### Results for point defects in crystals that contain calcium: substitution energy and gap between filled and empty levels

Below are 6 point defects in crystals that contain calcium with their substitution energy and gap between filled and empty levels, each calculated in SIESTA 5.4.2 using PBEsol.

```
crystal,crystal structure,defect,substitution energy (eV),gap between filled and empty levels (eV)
Ca3PI3,I4_132,"Se-doped, cell of 28 atoms",1.7,0.00
Rb2Ca2SbAs,P4mm,"Ba-doped, +1.5% biaxial strain in the (001) plane, cell of 24 atoms",0.4,0.00
Ca6PtO8,Fm-3m,"S-doped, cell of 60 atoms",4.0,1.87
Ca3PbO,Pm-3m,"N-doped, cell of 35 atoms",3.3,0.00
Sr3CaSe4,Pm-3m,"Ba-doped, cell of 32 atoms",0.2,2.25
Na3CaYSe4,P-43m,"Pb-doped, cell of 36 atoms",4.3,0.10
```

Sorted by gap between filled and empty levels, the crystals show no clear pattern in substitution energy. The defect energies use the pure elements as the source and sink of atoms. The defects themselves are neutral.